Here you will find 13 crystals of space group Cm, each with its Poisson's ratio and formation energy as calculated in MACE 0.3.16 at the MACE-MPA-0 level.

```
crystal,Poisson's ratio,formation energy (eV/atom)
GaB5Sb3As3,0.3229,0.26
Si3Sn2C,0.3358,0.23
Si3Ge3SnC,0.3255,0.20
Cu2GeTe3,0.3523,-0.09
Ni3Sn2Sb2,0.3031,-0.21
Ga12BiSb4AsP6,0.2892,-0.22
Ta3WSi4Ge4,0.2308,-0.24
Al5NiCu4,0.2672,-0.31
B4PN3,0.2654,-0.53
Zn2CdHgS4,0.3351,-0.57
Al3GaIn2N6,0.2697,-0.76
Cs4TeSe5,0.2934,-0.86
Mg3CdO4,0.3398,-2.31
```

The highest formation energy belongs to GaB5Sb3As3, and the lowest to Mg3CdO4. Sorting the crystals by Poisson's ratio does not bring any clear order into the formation energy.

Although the Poisson's ratio is almost the same for Zn2CdHgS4 and Mg3CdO4, at 0.3351 and 0.3398, the formation energy differs clearly: -0.57 eV/atom against -2.31 eV/atom. Splitting the table helps here: 3 crystals contain tin, with a mean formation energy of 0.07 eV/atom, against -0.56 eV/atom for the others.

Calculations of this type leave open whether every one of these crystals can be made, and some have only ever existed on paper.